This table presents the electron affinity, ionisation energy and band gap of 19 films with (10-10) faces. The values were computed with HSE06 using VASP 6.6.1. All calculations start from geometries that had been relaxed with PBE.

| crystal | crystal structure | film | electron affinity (eV) | ionisation energy (eV) | band gap (eV) |
|---|---|---|---|---|---|
| InN(10-10) | wurtzite | 12.4 Å | 4.87 | 5.720 | 0.85 |
| Hg2SeS(10-10) | P6_3mc | 11.3 Å | 5.01 | 5.934 | 0.92 |
| Lu2Sc4Al3N9(10-10) | – | 8 Å, Lu at the surface | 2.69 | 3.916 | 1.22 |
| PbSnS2(10-10) | R-3m | 7.3 Å | 4.07 | 5.395 | 1.32 |
| Si(10-10) | R-3 | 8.9 Å, H-capped | 3.64 | 5.047 | 1.40 |
| HgS(10-10) | P6_3mc | 3.7 Å | 4.57 | 6.019 | 1.45 |
| CdTe(10-10) | wurtzite | 16.2 Å | 3.95 | 5.775 | 1.83 |
| Sc2GaN3(10-10) | P-3m1 | 10.9 Å | 2.94 | 4.901 | 1.96 |
| MgTe(10-10) | – | 7 Å, Te at the surface | 3.93 | 6.121 | 2.19 |
| Al6As5P(10-10) | P31m | 18.1 Å | 3.61 | 5.807 | 2.20 |
| Mg2TeSe(10-10) | – | 7 Å, Se at the surface | 3.78 | 6.095 | 2.32 |
| Cd2SeS(10-10) | – | 8 Å, S at the surface | 4.14 | 6.555 | 2.42 |
| CdZnS2(10-10) | P6_3mc | 6.9 Å | 3.90 | 6.408 | 2.51 |
| AlP(10-10) | wurtzite | 6.7 Å | 3.65 | 6.236 | 2.59 |
| ZnSe(10-10) | wurtzite | 10.5 Å | 3.62 | 6.316 | 2.70 |
| AlN(10-10) | wurtzite | 8.1 Å | 2.74 | 6.436 | 3.70 |
| Na3ICl2(10-10) | P-3m1 | 11.0 Å | 2.33 | 6.442 | 4.11 |
| LiI(10-10) | wurtzite | 11.9 Å | 1.93 | 7.297 | 5.37 |
| LaCl3(10-10) | P6_3/m | 13.2 Å | 2.85 | 8.584 | 5.74 |

As a rule, those crystals whose ionisation energy is higher also have a band gap that is larger. Not every crystal fits. Hg2SeS(10-10) has a higher ionisation energy than Sc2GaN3(10-10) (5.934 eV against 4.901 eV), but a smaller band gap (0.92 eV against 1.96 eV). The band gap is largest for LaCl3(10-10), with 5.74 eV, and smallest for InN(10-10), with 0.85 eV.